Table of density of states near the Fermi level, maximum shift of a host atom and defect formation energy for nitrogen interstitials

Data: density of states near the Fermi level, maximum shift of a host atom and defect formation energy of 13 nitrogen interstitials, each value calculated in the unnamed code with PBEsol.

```
crystal    crystal structure                            defect  DOS within 0.4 eV of the Fermi level (states/eV per atom)  max. shift of a host atom (Å)  defect formation energy (eV)
Nb3CrS6               P6_322  N interstitial, cell of 41 atoms                                                       0.29                            0.9                          1.84
Y2Sc3N5                 R-3m  N interstitial, cell of 41 atoms                                                       0.10                            0.6                          2.61
ZrHfTi2N4              I-4m2  N interstitial, cell of 33 atoms                                                       0.36                            0.6                          2.80
In2Co3S2                R-3m  N interstitial, cell of 29 atoms                                                       0.56                            0.5                          0.92
Nb15In                 Pm-3m  N interstitial, cell of 33 atoms                                                       1.00                            0.4                         -2.26
TaVC2                 P4/mmm  N interstitial, cell of 33 atoms                                                       0.44                            0.4                          3.68
Ta8W                  I4/mmm  N interstitial, cell of 28 atoms                                                       1.01                            0.4                         -2.66
Th3Al2                P4/mbm  N interstitial, cell of 31 atoms                                                       1.01                            0.4                         -2.41
MoN                   P6_3mc  N interstitial, cell of 33 atoms                                                       0.42                            0.3                          8.20
Fe                       bcc  N interstitial, cell of 33 atoms                                                       0.93                            0.3                          0.12
AgMo3                   P2/m  N interstitial, cell of 25 atoms                                                       0.69                            0.2                         -0.82
Fe2Ni                   Immm  N interstitial, cell of 28 atoms                                                       1.07                            0.1                         -0.41
Hf2AlN              P6_3/mmc  N interstitial, cell of 33 atoms                                                       0.36                            0.1                         -0.77
```

Highest value of defect formation energy: the N interstitial in MoN, 8.20 eV. Lowest value: the N interstitial in Ta8W, -2.66 eV. A higher density of states near the Fermi level generally goes with a lower defect formation energy. The N interstitial in In2Co3S2 and the N interstitial in Hf2AlN run against this tendency. The N interstitial in In2Co3S2 has the higher density of states near the Fermi level, 0.56 states/eV per atom against 0.36 states/eV per atom, but its defect formation energy, 0.92 eV, is higher than the -0.77 eV of the N interstitial in Hf2AlN. The same deviation also occurs for the N interstitial in TaVC2 and the N interstitial in Nb3CrS6. With 0.44 states/eV per atom, the N interstitial in TaVC2 has the higher density of states near the Fermi level of the two (the N interstitial in Nb3CrS6: 0.29 states/eV per atom), yet its defect formation energy of 3.68 eV is higher than the 1.84 eV of the N interstitial in Nb3CrS6. Averaged over the 4 crystals that contain nitrogen, the defect formation energy is 3.21 eV. Averaged over the others, it is -0.22 eV.